# Volume per atom, density and formation energy for a set of crystals that contain selenium

The table lists 12 crystals that contain selenium. For each one it gives the volume per atom, density and formation energy. All values were calculated with PBEsol in VASP.

| crystal | structure | volume per atom (Å³) | density (g/cm³) | formation energy (eV/atom) |
|---|---|---|---|---|
| GaCuSe2 | I-42d | 21.524 | 5.62 | -0.4603 |
| CdSnPbSe3 | I4mm | 25.919 | 7.21 | -0.4646 |
| Ag3Se2 | P-42_1m | 22.059 | 7.25 | -0.0099 |
| Pt2Te3Se | C2/m | 23.161 | 10.18 | -0.4044 |
| Au2HgSnSe4 | I-42m | 27.237 | 7.84 | -0.1028 |
| ZrTiSe2S2 | Cmmm | 22.188 | 4.50 | -1.1987 |
| CdPbSe2 | R-3m | 25.252 | 7.85 | -0.5014 |
| Cu2Ag4AsPSe8 | C2 | 23.186 | 5.80 | -0.0719 |
| GeSnTeSe | Pmm2 | 27.499 | 6.01 | -0.2064 |
| Cd3Pb9Te6SeS5 | Cm | 28.041 | 7.91 | -0.4232 |
| Cd2PbSe3 | Imm2 | 31.439 | 5.89 | -0.4454 |
| CuBSeS | I2_12_12_1 | 15.110 | 5.09 | -0.2694 |

There is no obvious pattern between the density and the formation energy in these data.